## Density of states near the Fermi level and volume per atom across crystals of space group P-6m2

Here we report the density of states near the Fermi level and volume per atom for 7 crystals of space group P-6m2, all calculated with PBE using Quantum ESPRESSO.

| crystal | DOS within 0.2 eV of the Fermi level (states/eV per atom) | volume per atom (Å³) |
|---|---|---|
| CaAlSi | 0.4 | 22.3 |
| NiAuSn2 | 0.4 | 20.4 |
| Be3InSb2P | 0.3 | 20.0 |
| TaNbPC | 0.5 | 16.5 |
| V2SeS | 0.7 | 16.1 |
| V6BiSb | 0.9 | 16.0 |
| VW4N5 | 0.5 | 10.0 |

The table's highest density of states near the Fermi level belongs to V6BiSb (0.9 states/eV per atom), its lowest to Be3InSb2P (0.3 states/eV per atom). The data show a tendency for the volume per atom to fall as the density of states near the Fermi level rises, so crystals with a higher density of states near the Fermi level mostly show a smaller volume per atom.

Compare CaAlSi with Be3InSb2P: CaAlSi has a higher density of states near the Fermi level (0.4 states/eV per atom against 0.3 states/eV per atom), and still its volume per atom is larger (22.3 Å³ against 20.0 Å³). The 3 crystals that contain vanadium have a mean density of states near the Fermi level of 0.7 states/eV per atom. The others average 0.4 states/eV per atom.